Maximum zone-centre phonon frequency without LO shift and formation energy of crystals that contain lead: calculated values

We consider 10 crystals that contain lead. For each of them, maximum zone-centre phonon frequency without LO shift and formation energy were calculated with SCAN, using VASP 6.6.1.

| crystal | structure | max. phonon at Γ, no LO shift (cm⁻¹) | formation energy (eV/atom) |
|---|---|---|---|
| HfTiPb2O6 | Fm-3m | 858.1 | -2.705 |
| ZrAl2PbO6 | P4/mmm | 825.9 | -2.865 |
| Ba2TiPbO6 | Fm-3m | 752.6 | -2.721 |
| Ba2ZrPbO6 | P4/mmm | 706.9 | -2.801 |
| TaPbO3 | cubic perovskite | 550.7 | -2.237 |
| Al2PbTe4 | I422 | 348.2 | -0.436 |
| Ag2PbAsI | P3m1 | 192.8 | -0.153 |
| SnPb3Te3Se | P4/mmm | 130.4 | -0.391 |
| Pb2TeS | P4/mmm | 89.5 | -0.430 |
| Pb2SeS | P4/mmm | 88.0 | -0.608 |

For Ag2PbAsI the formation energy is -0.153 eV/atom, the highest value in the table. For ZrAl2PbO6 it is -2.865 eV/atom, the lowest value. Next we compare the maximum zone-centre phonon frequency without LO shift with the formation energy. Crystals with a higher maximum zone-centre phonon frequency without LO shift mostly have a lower formation energy. Ag2PbAsI and Pb2SeS run against this tendency. Although Ag2PbAsI has the higher maximum zone-centre phonon frequency without LO shift (192.8 cm⁻¹, compared with 88.0 cm⁻¹ for Pb2SeS), its formation energy of -0.153 eV/atom is higher than the -0.608 eV/atom of Pb2SeS. We find the same kind of exception for HfTiPb2O6 and Ba2ZrPbO6. Here HfTiPb2O6 has the higher maximum zone-centre phonon frequency without LO shift, 858.1 cm⁻¹ compared with 706.9 cm⁻¹. Its formation energy should then follow the tendency. Instead, the formation energy of HfTiPb2O6 is higher, at -2.705 eV/atom compared with -2.801 eV/atom for Ba2ZrPbO6. We now average the formation energy over two groups. For the 5 crystals that contain oxygen, the mean is -2.666 eV/atom. For all others it is -0.404 eV/atom. A calculation like this cannot settle whether a crystal can be made. Several of the crystals here exist only on paper.